The band gap and mean nearest-neighbour distance shown here were calculated for 8 crystals of space group R3 that contain tin with CP2K at the LDA level. The mean atomic masses were not computed but derived from the formulas.

```
crystal,mean atomic mass (u),band gap (eV),mean nearest-neighbour distance (Å)
TiZn2SnO6,39,2.64,1.94
Al2SnPbO6,48,1.20,1.95
TiCd2SnO6,49,2.23,2.00
ScAlSnPbO6,49,2.24,2.01
Si13Sn,35,0.53,2.34
Si7Sn,39,0.00,2.36
Ge7Sn,78,0.00,2.45
Zr3GaMo3Sn,94,0.00,2.62
```

Similar mean nearest-neighbour distance does not mean similar band gap: TiZn2SnO6 and Al2SnPbO6 have mean nearest-neighbour distances of 1.94 Å and 1.95 Å, yet band gaps of 2.64 eV and 1.20 eV. In general, the band gap decreases as the mean nearest-neighbour distance increases, though not in every case. The trend does not always hold. ScAlSnPbO6 has a larger mean nearest-neighbour distance than Al2SnPbO6 (2.01 Å against 1.95 Å), yet its band gap is larger: 2.24 eV compared with 1.20 eV. A mean band gap of 2.08 eV holds for the 4 crystals that contain oxygen. The rest average 0.13 eV.